Data set on crystals of space group C2/m: maximum zone-centre phonon frequency without LO shift, minimum optical phonon frequency, density and Young's modulus

This section reports the maximum zone-centre phonon frequency without LO shift, minimum optical phonon frequency, density and Young's modulus of 20 crystals of space group C2/m. The values were calculated with UPET, using PET-OMat-S+D3(BJ).

```
crystal	max. phonon at Γ, no LO shift (cm⁻¹)	min. optical phonon at Γ (cm⁻¹)	density (g/cm³)	Young's modulus (GPa)
YSc4N5	617.6	181.64	4.74	354.22
Y3Sc4N7	625.4	131.59	5.13	328.46
ScAlInN3	659.0	122.04	5.92	320.13
ScInN2	591.5	116.32	6.51	281.53
Y2ScInN4	578.5	113.39	6.20	263.02
Y2ScAlN4	621.8	109.26	5.25	280.45
YAlInN3	625.5	108.01	6.44	270.67
K2MgMnF6	460.8	83.16	3.20	70.85
BaSe3	173.8	54.11	5.39	54.08
GaInSe2	253.0	38.44	5.65	38.42
CaCdI4	200.8	36.50	4.85	17.12
GaCuI4	179.5	34.06	5.92	30.26
HfSn2Se6	236.8	33.22	6.46	47.41
GaIn2Se3	242.2	32.45	5.83	38.59
TiGeTe6	294.1	23.14	6.53	38.98
Sc6AlInN8	649.3	-64.25	4.90	351.34
TiSn2S6	348.0	-94.92	4.14	58.72
Ag2BiAsS4	273.4	-146.89	6.55	64.80
LaSc6InN8	623.9	-195.65	5.33	282.23
Ag2BiPS4	283.1	-260.13	6.32	61.21
```

The lowest density was calculated for K2MgMnF6, 3.20 g/cm³, whereas Ag2BiAsS4 reaches the highest density in the set, 6.55 g/cm³. No clear relation between density and Young's modulus is apparent in this table. For YAlInN3 and HfSn2Se6, the densities agree closely (6.44 g/cm³ and 6.46 g/cm³), while the Young's modulus is 270.67 GPa for the first and 47.41 GPa for the second. Imaginary phonon frequencies are listed in the table as negative numbers. Where such a value appears, the structure is not stable in the form given.